Table: electronic permittivity and birefringence for crystals that contain lanthanum

For 12 crystals that contain lanthanum we calculated the electronic permittivity and birefringence with PBEsol in the unnamed code, and the results are in the table below.

```
crystal      structure  electronic relative permittivity  birefringence, extraordinary less ordinary index
Sr2LaNbO6        Fm-3m                             4.673                                             0.000
La2O3             Ia-3                             4.341                                             0.000
LaAgO2            R-3m                             4.951                                            -0.072
LaCl3           P6_3/m                             3.921                                             0.092
La2ZnSiO6          R-3                             4.968                                            -0.039
LaLu3Al4O12      Im-3m                             4.751                                             0.000
LaAlO3            R-3c                             4.781                                            -0.018
LaAl2SbO6       P4/mmm                             6.690                                            -0.093
Cs2LiLaCl6       Fm-3m                             3.025                                             0.000
La2MgHfO6          R-3                             4.791                                            -0.107
LaAgO2        P6_3/mmc                             4.945                                            -0.067
LaYAl2O6           R32                             4.527                                            -0.036
```

- There is a rough trend that the electronic permittivity is lower where the birefringence is higher.
- La2ZnSiO6 and La2MgHfO6 do not follow this. The birefringence of La2ZnSiO6 is higher (-0.039 versus -0.107), but its electronic permittivity of 4.968 is higher than the 4.791 of La2MgHfO6.
- Averaged over the 4 crystals that contain aluminium, the electronic permittivity is 5.187. For the rest it is 4.452.